This table covers 6 point defects in crystals that contain tellurium. The distance to the site's neighbours and change in volume per atom shown for each were computed with PET-OMat-S, and the runs were done in UPET.

| crystal | crystal structure | defect | mean distance to neighbours (Å) | change in volume (%) |
|---|---|---|---|---|
| MgCdTe2 | P3m1 | S-doped, cell of 36 atoms | 2.60 | -1.89 |
| CdHgTeS | Pmm2 | 25% Au, +2% biaxial strain in the (001) plane | 2.65 | -1.76 |
| In2SnTe | I-42d | Zn-doped, cell of 32 atoms | 2.72 | -1.70 |
| Mg2Cd3Te5 | R3m | Sb-doped, cell of 30 atoms | 2.77 | 0.14 |
| Cs2MnTe2 | C2/c | Ag-doped, cell of 30 atoms | 2.91 | 0.03 |
| Mg3MnTe4 | P-4m2 | Sb-doped, cell of 32 atoms | 3.03 | 1.87 |

Crystals with a larger change in volume per atom mostly have a larger distance to the site's neighbours as well, though the trend is not strict. The trend does not hold for Sb-doped Mg2Cd3Te5 and Ag-doped Cs2MnTe2. With 0.14 % against 0.03 %, Sb-doped Mg2Cd3Te5 has the larger change in volume per atom, and still its distance to the site's neighbours, at 2.77 Å, is smaller than that of Ag-doped Cs2MnTe2, at 2.91 Å. If we split the table, the 3 crystals that contain cadmium come to a mean distance to the site's neighbours of 2.67 Å, compared with 2.89 Å for the remaining ones. The distance to the site's neighbours is largest for Sb-doped Mg3MnTe4, with 3.03 Å, and smallest for S-doped MgCdTe2, with 2.60 Å.